The table below lists minimum optical phonon frequency and elastic constant C12 for 10 crystals that contain zinc. These are calculated values, obtained with PBEsol using VASP. The average atomic mass is just a consequence of the composition, so it is not an output of the calculations.

```
crystal	min. optical phonon at Γ (cm⁻¹)	C12 (GPa)	mean atomic mass (u)
ZnCd2Pt (P4/mmm)	96	119	121.3
Mg3Zn2CdS6 (P3m1)	29	53	42.4
Zn4Te3Se (P3m1)	35	39	90.4
TiZnO3 (R-3)	138	173	32.2
MnZn3 (Cu3Au type)	155	78	62.8
ZnPb2TeSe2 (I4/mmm)	-64	46	127.6
Zn2TeSe (I-42d)	59	46	84.3
Mg5ZnSe6 (P4/mmm)	-43	39	55.1
Zn2BeS3 (P3m1)	66	55	39.3
CaZn5O6 (R3)	96	116	38.6
```

MnZn3 has the highest minimum optical phonon frequency, at 155 cm⁻¹, while ZnPb2TeSe2 has the lowest, at -64 cm⁻¹. On the whole, the elastic constant C12 rises along with the minimum optical phonon frequency: where the minimum optical phonon frequency is higher, the elastic constant C12 is usually higher too. The trend does not hold everywhere. Zn4Te3Se has a higher minimum optical phonon frequency than ZnPb2TeSe2 (35 cm⁻¹ vs. -64 cm⁻¹), and still its elastic constant C12 (39 GPa) is lower than that of ZnPb2TeSe2 (46 GPa). A quick note on reading the phonon table: imaginary frequencies are listed as negative numbers, and any one of them means the structure isn't stable in this form.